The table lists refractive index and mean nearest-neighbour distance for 10 crystals that contain magnesium, all calculated with PBEsol in the unnamed plane-wave code.

```
crystal    structure  long-wavelength refractive index  mean nearest-neighbour distance (Å)
Mg2SiSnN4       P2_1                              2.29                                1.903
Mg4Se3S        P-6m2                              2.25                                2.572
MgPb2Br6       P-31m                              2.24                                2.764
MgH2            Pa-3                              2.20                                1.956
Mg2SiGeN4         Pc                              2.17                                1.859
Mg2TaAlO6      Fm-3m                              2.11                                2.018
Mg2SeS         P-4m2                              2.11                                2.487
MgTiO3          P4mm                              2.05                                1.875
Mg5Zn2O7        C2/m                              1.94                                2.099
MgF2          rutile                              1.43                                1.990
```

No clear link between the refractive index and the mean nearest-neighbour distance can be seen here. Looking at the refractive index alone, the range runs from 1.43 for MgF2 to 2.29 for Mg2SiSnN4.